Status of the lattice parameter c, mean nearest-neighbour distance and formation energy calculations for crystals of space group P-62m that contain ruthenium

In this round I calculated lattice parameter c, mean nearest-neighbour distance and formation energy for 10 crystals of space group P-62m that contain ruthenium using the unnamed code with r2SCAN, and I list the values here.

| crystal | c (Å) | mean nearest-neighbour distance (Å) | formation energy (eV/atom) |
|---|---|---|---|
| TiRuGe | 3.61 | 2.531 | -0.68 |
| HfRuSi | 3.67 | 2.559 | -0.99 |
| NiRu2 | 4.15 | 2.574 | 0.13 |
| ZrRuSi | 3.70 | 2.578 | -1.00 |
| ZrVRu | 4.27 | 2.594 | -0.19 |
| Zr3VRu3Si2 | 3.84 | 2.596 | -0.77 |
| ScRuGe | 3.47 | 2.596 | -0.86 |
| Sc3Al3Ga2Ru | 4.15 | 2.658 | -0.74 |
| AlRu5 | 4.32 | 2.659 | -0.05 |
| PtRu2 | 4.35 | 2.680 | 0.07 |

I see a general tendency for a higher formation energy to go with a larger lattice parameter c. The trend does not hold for TiRuGe and ZrRuSi. Although the formation energy of TiRuGe is higher (-0.68 eV/atom compared with -1.00 eV/atom), its lattice parameter c of 3.61 Å is smaller than the 3.70 Å of ZrRuSi. Among these results, ScRuGe has the smallest lattice parameter c (3.47 Å) and PtRu2 the largest lattice parameter c (4.35 Å). The mean lattice parameter c differs between the two groups, at 3.74 Å for the 3 crystals that contain silicon and 4.05 Å for all others.